I calculated the formation energy and volume per atom of 13 crystals that contain gold with PBEsol in VASP 6.6.1, and the results are in the table below.

```json
[
  {"crystal": "Rb4Au7Sn2", "structure": "R-3m", "formation energy (eV/atom)": -0.290, "volume per atom (Å³)": 29.8},
  {"crystal": "Cs2GaAuCl6", "structure": "Fm-3m", "formation energy (eV/atom)": -1.290, "volume per atom (Å³)": 26.0},
  {"crystal": "InAu3BiSb", "structure": "Cmmm", "formation energy (eV/atom)": -0.054, "volume per atom (Å³)": 23.3},
  {"crystal": "AgAu5Sn6", "structure": "P-3m1", "formation energy (eV/atom)": -0.187, "volume per atom (Å³)": 22.5},
  {"crystal": "KAuC2N2", "structure": "R-3", "formation energy (eV/atom)": -0.044, "volume per atom (Å³)": 21.8},
  {"crystal": "Sr2Au3PdGe4", "structure": "I2_12_12_1", "formation energy (eV/atom)": -0.577, "volume per atom (Å³)": 20.6},
  {"crystal": "MgAu2", "structure": "cubic Laves", "formation energy (eV/atom)": -0.326, "volume per atom (Å³)": 18.8},
  {"crystal": "InAgAu", "structure": "R3m", "formation energy (eV/atom)": -0.014, "volume per atom (Å³)": 18.7},
  {"crystal": "Au4Mo", "structure": "I4/m", "formation energy (eV/atom)": 0.250, "volume per atom (Å³)": 16.6},
  {"crystal": "Ba2LaAu3O7", "structure": "Pmmm", "formation energy (eV/atom)": -1.588, "volume per atom (Å³)": 16.0},
  {"crystal": "AgAu2Pd3", "structure": "Amm2", "formation energy (eV/atom)": -0.046, "volume per atom (Å³)": 15.7},
  {"crystal": "In2CuAuO4", "structure": "C2/m", "formation energy (eV/atom)": -1.110, "volume per atom (Å³)": 14.2},
  {"crystal": "KAuH2O2", "structure": "Pm", "formation energy (eV/atom)": -0.792, "volume per atom (Å³)": 12.8}
]
```

Au4Mo has the highest formation energy in the table, 0.250 eV/atom, and Ba2LaAu3O7 the lowest, -1.588 eV/atom. The formation energy does not follow the volume per atom in any obvious pattern here. On average, the formation energy is -1.163 eV/atom for the 3 crystals that contain oxygen and -0.258 eV/atom for the remaining ones.

Keep in mind that these calculations say nothing about whether each crystal can actually be made. Some of them are known only on paper.